Band gap, electron affinity and ionisation energy in films that contain sulfur

This table covers 16 films that contain sulfur. It gives their band gap, electron affinity and ionisation energy, calculated with LDA. The program was VASP 6.6.1. Before these calculations, the structures were relaxed with PBE.

```
crystal         crystal structure                   film  band gap (eV)  electron affinity (eV)  ionisation energy (eV)
ScTlS2(11-20)            P6_3/mmc                  9.5 Å            1.3                   3.182                     4.5
Pb3SeS2(11-20)              P-3m1                  8.6 Å            1.2                   3.724                     4.9
GeSnS2(010)                    Cm                  7.9 Å            1.0                   4.024                     5.0
Ge4SnTe4S(010)                 Cm                  8.4 Å            0.8                   4.290                     5.1
Sn2SeS(100)                Pmn2_1                  4.1 Å            0.8                   4.352                     5.1
Ge2TeS(010)                    Cm                  8.1 Å            0.9                   4.286                     5.2
Cu2GeS3(010)                   Cc                 11.3 Å            0.3                   4.951                     5.3
SnS(110)                     Pnma                  7.6 Å            1.0                   4.356                     5.4
Zn2CdSe2S(010)                 Cm                  6.1 Å            1.7                   4.309                     6.0
ZrSO(100)                  P4/nmm                 19.9 Å            1.0                   5.100                     6.1
Cd3SeS2(11-20)               P3m1                  8.5 Å            1.4                   4.717                     6.1
CdS(110)              zinc blende                 10.5 Å            1.4                   4.790                     6.2
AgGaS2(110)                     –  8 Å, S at the surface            1.5                   4.661                     6.2
Cd4SeS3(010)                   Cm                  8.5 Å            1.6                   4.646                     6.2
ScInS3(010)                    Cm                  3.8 Å            2.0                   4.560                     6.6
In2S3(0001)                  R-3c                 11.9 Å            0.8                   6.145                     6.9
```

The highest ionisation energy belongs to In2S3(0001), at 6.9 eV. The lowest ionisation energy belongs to ScTlS2(11-20), at 4.5 eV. The electron affinity and the ionisation energy tend to rise together. A larger electron affinity usually comes with a higher ionisation energy. Not every pair fits. For Cu2GeS3(010) the electron affinity is 4.951 eV and the ionisation energy is 5.3 eV. For ScInS3(010) they are 4.560 eV and 6.6 eV. The ionisation energy of Cu2GeS3(010) is lower, although its electron affinity is larger. Of the crystals listed, 4 contain germanium. Mean ionisation energy: 5.2 eV. Mean for the remainder: 5.8 eV.